## Computed mean nearest-neighbour distance, density and minimum direct gap of crystals that contain tellurium

Below are the mean nearest-neighbour distance, density and minimum direct gap of 15 crystals that contain tellurium. All values were calculated at the PBEsol level with GPAW 26.7.0.

\begin{tabular}{lrrr}
\hline
crystal & mean nearest-neighbour distance (Å) & density (g/cm³) & minimum direct gap (eV) \\
\hline
GaTlTeSe (Fmmm) & 2.7153 & 7.255 & 0.183 \\
Zn2BeHg3Te6 (Cm) & 2.6138 & 6.950 & 0.226 \\
SnTe (P6\_3/mmc) & 3.0766 & 5.252 & 0.327 \\
Sr2Li2TeC (Pmn2\_1) & 2.5256 & 4.183 & 0.593 \\
InSbTe3 (Cm) & 2.7923 & 5.688 & 0.631 \\
AgBiTe2 (R3m) & 2.8365 & 6.627 & 0.691 \\
NaGa2AgTe4 (I-4) & 2.6866 & 5.120 & 0.724 \\
Zn5Te2Se3 (Imm2) & 2.4718 & 5.579 & 0.812 \\
BeCd2Te2S (I-4m2) & 2.5021 & 5.428 & 0.951 \\
Mg2Zn2Te3S (Cm) & 2.5267 & 4.445 & 1.075 \\
TaNbCu6Te8 (P-42m) & 2.5836 & 6.920 & 1.258 \\
Zn2BeTeSe2 (P3m1) & 2.3635 & 5.293 & 1.343 \\
TeO3 (R-3c) & 1.9235 & 6.326 & 1.473 \\
K2TeI3Br3 (R3m) & 2.9954 & 3.979 & 1.659 \\
MgTe (P6\_422) & 2.8102 & 4.299 & 1.695 \\
\hline
\end{tabular}

The minimum direct gap does not follow the mean nearest-neighbour distance in any recognisable pattern here. Although the mean nearest-neighbour distance is almost identical for AgBiTe2 (2.8365 Å) and MgTe (2.8102 Å), the minimum direct gap differs markedly: 0.691 eV against 1.695 eV.